Crystals with the Heusler structure, calculated lattice parameter a, shear modulus and transverse speed of sound

Below are 12 crystals with the Heusler structure with their lattice parameter a, shear modulus and transverse speed of sound. All values were calculated with MACE-MPA-0 using MACE.

| crystal | a (Å) | shear modulus (GPa) | transverse speed of sound (km/s) |
|---|---|---|---|
| Ca2LiTl | 7.7319 | 18 | 2.1 |
| TmInAg2 | 6.9487 | 27 | 1.7 |
| ZrCdCu2 | 6.4254 | 50 | 2.5 |
| AlRu2Mo | 6.1143 | 72 | 2.8 |
| AlRu2W | 6.1074 | 84 | 2.6 |
| Al2RhRu | 6.0012 | 139 | 4.2 |
| Al2NiW | 5.9969 | 41 | 2.1 |
| MnMo2Si | 5.9856 | 44 | 2.3 |
| Al2NiRu | 5.8894 | 91 | 3.6 |
| VMn2Al | 5.7957 | 87 | 3.7 |
| MnAlFe2 | 5.7097 | 87 | 3.5 |
| VMn2Si | 5.6838 | 105 | 3.9 |

Crystals with a higher transverse speed of sound mostly have a higher shear modulus as well. The tendency fails for Ca2LiTl and TmInAg2. Although Ca2LiTl has the higher transverse speed of sound (2.1 km/s against 1.7 km/s), its shear modulus is lower (18 GPa against 27 GPa).